# Crystals that contain ruthenium: density, extinction coefficient at 193 nm and extinction coefficient at 589 nm

Using PBEsol in VASP 6.6.1, we obtain the density, extinction coefficient at 193 nm and extinction coefficient at 589 nm of 6 crystals that contain ruthenium. The table below lists the results.

| crystal | density (g/cm³) | extinction coefficient at 193 nm | extinction coefficient at 589 nm |
|---|---|---|---|
| AgRu (P4/mmm) | 11.61 | 1.768 | 4.692 |
| RuSi2 (P4/mmm) | 6.14 | 2.938 | 1.325 |
| FeRuSi4 (P4/mmm) | 5.62 | 2.975 | 1.905 |
| TaRuPb2O6 (P4/mmm) | 10.32 | 1.763 | 0.522 |
| FeRuSi4 (Pmma) | 5.63 | 3.115 | 1.820 |
| TiAlRu6 (Pmm2) | 10.37 | 2.498 | 4.965 |

In most cases, a crystal with a higher density has a lower extinction coefficient at 193 nm. An exception is AgRu: its density of 11.61 g/cm³ is higher than that of TaRuPb2O6 (10.32 g/cm³), while its extinction coefficient at 193 nm of 1.768 is higher than that of TaRuPb2O6 (1.763). The mean extinction coefficient at 193 nm is 3.009 among the 3 crystals that contain silicon and 2.010 among the others. The extinction coefficient at 193 nm ranges from 1.763 for TaRuPb2O6 to 3.115 for FeRuSi4 (Pmma).